**Elastic constant C33, longitudinal speed of sound and minimum optical phonon frequency computed for a set of crystals that contain silver**

The elastic constant C33, longitudinal speed of sound and minimum optical phonon frequency given here for 9 crystals that contain silver are results of PET-OMAD-S calculations run in UPET.

| crystal | C33 (GPa) | longitudinal speed of sound (km/s) | min. optical phonon at Γ (cm⁻¹) |
|---|---|---|---|
| La2ZnAgSb4 (P-4m2) | 76.70 | 3.571 | 37 |
| InAgSe2 (R-3m) | 89.99 | 3.721 | 64 |
| Mg3Ag13 (P4mm) | 128.47 | 4.006 | 45 |
| InAg9AuSn (P4mm) | 130.87 | 3.602 | 46 |
| Mg2Cd3Ag3 (P-6m2) | 140.68 | 3.877 | 82 |
| AgAu (P4/mmm) | 173.30 | 3.505 | 99 |
| Ag2W3O9 (P-3m1) | 308.15 | 6.434 | 65 |
| TiAgIr2 (P4/mmm) | 359.82 | 5.126 | 103 |
| AgW4 (I4/m) | 374.52 | 4.544 | 129 |

The minimum optical phonon frequency ranges from 37 cm⁻¹ for La2ZnAgSb4 to 129 cm⁻¹ for AgW4. As a tendency, the minimum optical phonon frequency increases with the elastic constant C33. The tendency does not hold for Mg3Ag13 and InAgSe2. Although Mg3Ag13 has a higher elastic constant C33, 128.47 GPa against 89.99 GPa, its minimum optical phonon frequency of 45 cm⁻¹ is lower than the 64 cm⁻¹ of InAgSe2.